# Crystals of space group P6_3/mmc: formation energy, mean nearest-neighbour distance and density

The rows hold 12 crystals of space group P6_3/mmc. Their formation energy, mean nearest-neighbour distance and density are calculated values, obtained with r2SCAN in VASP. The mean atomic mass was not computed. It is read off the chemical formula.

| crystal | formation energy (eV/atom) | mean nearest-neighbour distance (Å) | density (g/cm³) | mean atomic mass (u) |
|---|---|---|---|---|
| MoSiN2 | −0.09 | 2.039 | 7.0 | 38.0 |
| Ti3SnC2 | −0.93 | 2.261 | 6.0 | 47.7 |
| Nb4AlC3 | −0.70 | 2.282 | 7.0 | 54.3 |
| Hf2TlC | −0.77 | 2.485 | 13.5 | 143.3 |
| Hf2PbC | −0.77 | 2.491 | 13.4 | 144.0 |
| Co2Sn | 0.28 | 2.514 | 9.5 | 78.9 |
| Zn2Ag | −0.03 | 2.617 | 8.8 | 79.5 |
| NaBeBi | −0.11 | 2.775 | 5.4 | 80.3 |
| SrCuSb | −0.84 | 2.879 | 5.8 | 91.0 |
| CdAuSn | 0.02 | 2.894 | 10.7 | 142.7 |
| Cs3AgO | −0.69 | 3.073 | 4.3 | 104.5 |
| La2Tl | −0.41 | 3.359 | 8.2 | 160.7 |

Where the mean atomic mass is higher, the mean nearest-neighbour distance is mostly larger too. Exceptions exist. Take Hf2TlC: its mean atomic mass, 143.3 u, is higher than that of NaBeBi, 80.3 u. Yet its mean nearest-neighbour distance, 2.485 Å, is smaller than that of NaBeBi, 2.775 Å.